## Data for crystals of space group Cm: shear modulus, maximum zone-centre phonon frequency without LO shift and effective hole mass

This table contains calculated shear modulus, maximum zone-centre phonon frequency without LO shift and effective hole mass for 7 crystals of space group Cm. Method: GFN1-xTB. Code: tblite.

```json
[
  {"crystal": "Si4PbC5", "shear modulus (GPa)": 117, "max. phonon at Γ, no LO shift (cm⁻¹)": 838.43, "hole mass (mₑ)": 1.3},
  {"crystal": "WMoSe3S", "shear modulus (GPa)": 34, "max. phonon at Γ, no LO shift (cm⁻¹)": 380.93, "hole mass (mₑ)": 0.9},
  {"crystal": "WMo4S10", "shear modulus (GPa)": 29, "max. phonon at Γ, no LO shift (cm⁻¹)": 418.09, "hole mass (mₑ)": 0.9},
  {"crystal": "Si4GeC5", "shear modulus (GPa)": 132, "max. phonon at Γ, no LO shift (cm⁻¹)": 743.11, "hole mass (mₑ)": 0.7},
  {"crystal": "B3AsN2", "shear modulus (GPa)": 83, "max. phonon at Γ, no LO shift (cm⁻¹)": 1123.24, "hole mass (mₑ)": 0.6},
  {"crystal": "SiGe", "shear modulus (GPa)": 40, "max. phonon at Γ, no LO shift (cm⁻¹)": 429.19, "hole mass (mₑ)": 0.2},
  {"crystal": "Si4Ge5Sn", "shear modulus (GPa)": 36, "max. phonon at Γ, no LO shift (cm⁻¹)": 344.96, "hole mass (mₑ)": 0.2}
]
```

Si4GeC5 has the highest shear modulus in the table, 132 GPa. The lowest is that of WMo4S10, 29 GPa. Crystals with a higher shear modulus tend to have a higher maximum zone-centre phonon frequency without LO shift. An exception is Si4GeC5: its shear modulus is higher than that of B3AsN2 (132 GPa against 83 GPa), yet its maximum zone-centre phonon frequency without LO shift is lower (743.11 cm⁻¹ against 1123.24 cm⁻¹).